The table below lists the maximum atomic spin moment, maximum gap near the Fermi level and defect formation energy of 10 nitrogen vacancies, calculated with PBEsol in GPAW 26.7.0.

| crystal | crystal structure | defect | max. spin moment of an atom (μB) | max. gap near the Fermi level (eV) | defect formation energy (eV) |
|---|---|---|---|---|---|
| AlN | rock salt | N vacancy, +0.8% biaxial strain in the (111) plane, cell of 31 atoms | 0.0 | 3.08 | 6.3 |
| Al2B3N5 | C2 | N vacancy (site 1 of 3), cell of 29 atoms | 0.1 | 1.82 | 5.3 |
| ScAl5N6 | Cm | N vacancy (site 2 of 6), cell of 35 atoms | 0.1 | 1.11 | 4.3 |
| Sr2BBrN2 | R-3m | N vacancy, cell of 23 atoms | 0.0 | 2.71 | 4.0 |
| Mg4Si3SnN8 | P-4 | N vacancy (next to 1 Si), cell of 31 atoms | 0.2 | 1.91 | 3.4 |
| NaNO3 | R-3c | N vacancy, cell of 39 atoms | 0.3 | 1.17 | 3.1 |
| Mg2GeSnN4 | Pc | N vacancy (site 2 of 4), cell of 31 atoms | 0.1 | 1.34 | 2.6 |
| V3Al3N8 | Pm | N vacancy (site 5 of 8), cell of 27 atoms | 0.5 | 0.56 | 2.5 |
| ZnSiN2 | P3m1 | N vacancy (next to 1 Si), −0.75% biaxial strain in the (0001) plane, cell of 35 atoms | 0.1 | 0.51 | 1.6 |
| Al2InN3 | P3m1 | N vacancy (site 3 of 6), cell of 35 atoms | 0.1 | 0.64 | 0.7 |

- Where the maximum gap near the Fermi level is larger, the defect formation energy is in most cases higher too.
- This does not hold for the N vacancy in Sr2BBrN2 and the N vacancy in Al2B3N5. The maximum gap near the Fermi level of the N vacancy in Sr2BBrN2 is larger (2.71 eV against 1.82 eV), while its defect formation energy is lower (4.0 eV against 5.3 eV).
- For defect formation energy, the extremes are the N vacancy in AlN with 6.3 eV and the N vacancy in Al2InN3 with 0.7 eV.